# Crystals that contain cadmium: band gaps

For this exercise I calculated the band gaps of 19 crystals that contain cadmium with rSCAN, running Quantum ESPRESSO, and collected the results in the table below. For the structures themselves I relied on a prior relaxation with r2SCAN. Unlike the other columns, the mean atomic mass needs no calculation beyond the formula.

```
crystal	band gap (eV)	mean atomic mass (u)
Zn5CdO6 (Cm)	0.891	44.6
ZrCdN2 (P3m1)	1.541	57.9
CdTiO3 (Pna2_1)	2.830	41.7
CdF2 (fluorite)	3.589	50.1
Zn3CdO4 (Amm2)	0.742	46.6
CdTiO3 (Pmc2_1)	2.845	41.7
CdHgS2 (Pmc2_1)	0.504	94.3
CdS (wurtzite)	1.434	72.2
Mg3Zn2CdO6 (Cm)	2.020	34.3
Zn2CdO3 (Cm)	0.646	48.5
RbKCd2F6 (Fm-3m)	3.766	46.3
Mg2ZnCdO4 (P3m1)	1.210	36.3
RbCdI3 (P6_3mc)	2.362	115.7
RbCdCl3 (P6_3mc)	4.014	60.8
RbCdBr3 (P6_3mc)	3.204	87.5
CdHgS2 (Pca2_1)	0.499	94.3
CsCdCl3 (cubic perovskite)	2.259	70.3
CdS (zinc blende)	1.349	72.2
V2Cd2O7 (C2/m)	2.866	39.9
```

Of all entries, RbCdCl3 has the largest band gap, at 4.014 eV, and CdHgS2 (Pca2_1) the smallest, at 0.499 eV. The band gap and mean atomic mass columns show no clear relation to each other. Take the series RbCdCl3 4.014 eV, RbCdBr3 3.204 eV, RbCdI3 2.362 eV. One element goes down its group step by step, and each step lowers the band gap. I split the table into the 4 crystals that contain rubidium and the remaining ones. Their mean band gaps are 3.337 eV and 1.682 eV.

Calculations of this kind do not tell us whether all of these crystals can be made, and some of them exist only on paper.